## Calculated surface energy, ionisation energy and band gap for films that contain vanadium

In this example, the unnamed code and PBEsol were used to calculate the surface energy, ionisation energy and band gap for 12 films that contain vanadium, and the results are collected in the table below.

```
crystal        crystal structure    film  surface energy (J/m²)  ionisation energy (eV)  band gap (eV)
BiVO4(100)              I4_1/amd   7.3 Å                    0.3                   7.437          3.042
ScVO4(001)                I4_1/a   5.3 Å                    0.6                   7.831          2.962
YVO4(101)                 I4_1/a  13.7 Å                    1.0                   5.968          2.957
Na3VO4(100)                I-42m  10.0 Å                    0.7                   5.332          2.801
VTlO3(010)                  Pbcm  21.9 Å                    0.2                   6.940          2.658
NbVO5(010)                    Cm   5.5 Å                    0.5                   6.542          1.752
Ca2VN3(001)                 C2/c   5.7 Å                    1.2                   4.328          1.570
V2O5(100)                   Pmmn   8.8 Å                    0.7                   7.208          1.468
MgVO3(110)                  Cmcm   4.7 Å                    1.2                   4.647          1.160
Li2VO2F(110)                C2/m   7.9 Å                    1.1                   3.144          0.466
V2CuO6(100)                  P-1   3.5 Å                    0.3                   6.454          0.462
Li2VAlO4(100)               Pmmn   6.1 Å                    0.7                   2.595          0.188
```

As a general pattern, the surface energy tends to be lower where the ionisation energy is higher. Some crystals may not follow it. Exceptions do occur, such as ScVO4(001) compared with VTlO3(010). With 7.831 eV against 6.940 eV, ScVO4(001) has the higher ionisation energy, but its surface energy (0.6 J/m²) is higher than that of VTlO3(010) (0.2 J/m²). The highest ionisation energy belongs to ScVO4(001), at 7.831 eV. At the other end sits Li2VAlO4(100), whose ionisation energy of 2.595 eV is the lowest in the table.